Below, the maximum zone-centre phonon frequency without LO shift, mean nearest-neighbour distance, bulk modulus and shear modulus of 12 crystals of space group Pmm2 are shown. These values were obtained from PET-OMAD-S calculations in UPET 0.3.1.

<table>
<tr><th>crystal</th><th>max. phonon at Γ, no LO shift (cm⁻¹)</th><th>mean nearest-neighbour distance (Å)</th><th>bulk modulus (GPa)</th><th>shear modulus (GPa)</th></tr>
<tr><td>Si3Ge3PbC</td><td>743.5</td><td>2.184</td><td>78</td><td>41</td></tr>
<tr><td>In7BAs8</td><td>534.8</td><td>2.493</td><td>57</td><td>25</td></tr>
<tr><td>LiScTeS</td><td>408.8</td><td>2.496</td><td>53</td><td>33</td></tr>
<tr><td>TaNb3P4</td><td>382.2</td><td>2.516</td><td>183</td><td>97</td></tr>
<tr><td>Nb2AsP</td><td>363.3</td><td>2.551</td><td>166</td><td>84</td></tr>
<tr><td>GaInSbAs</td><td>218.7</td><td>2.580</td><td>50</td><td>25</td></tr>
<tr><td>TiTa2MoSi4</td><td>426.8</td><td>2.599</td><td>177</td><td>54</td></tr>
<tr><td>Ti2Al5Mo</td><td>366.4</td><td>2.683</td><td>118</td><td>72</td></tr>
<tr><td>TiTaGe2</td><td>320.2</td><td>2.702</td><td>149</td><td>65</td></tr>
<tr><td>ScAl2InSb4</td><td>303.6</td><td>2.712</td><td>47</td><td>14</td></tr>
<tr><td>Ag6SiSb</td><td>175.9</td><td>2.833</td><td>97</td><td>20</td></tr>
<tr><td>In2Cd3Pt3</td><td>182.8</td><td>2.861</td><td>120</td><td>27</td></tr>
</table>

At the top of the range in mean nearest-neighbour distance stands In2Cd3Pt3, with 2.861 Å. At the bottom stands Si3Ge3PbC, with 2.184 Å. In most cases, a larger mean nearest-neighbour distance goes with a lower maximum zone-centre phonon frequency without LO shift. Exceptions may occur. One exception is TiTa2MoSi4 compared with TaNb3P4: TiTa2MoSi4 has the larger mean nearest-neighbour distance of the two (2.599 Å against 2.516 Å), yet its maximum zone-centre phonon frequency without LO shift is higher (426.8 cm⁻¹ against 382.2 cm⁻¹). A further exception is given by Ti2Al5Mo and GaInSbAs. The mean nearest-neighbour distance of Ti2Al5Mo is larger, 2.683 Å compared with 2.580 Å. Its maximum zone-centre phonon frequency without LO shift, however, is higher: 366.4 cm⁻¹ for Ti2Al5Mo, 218.7 cm⁻¹ for GaInSbAs.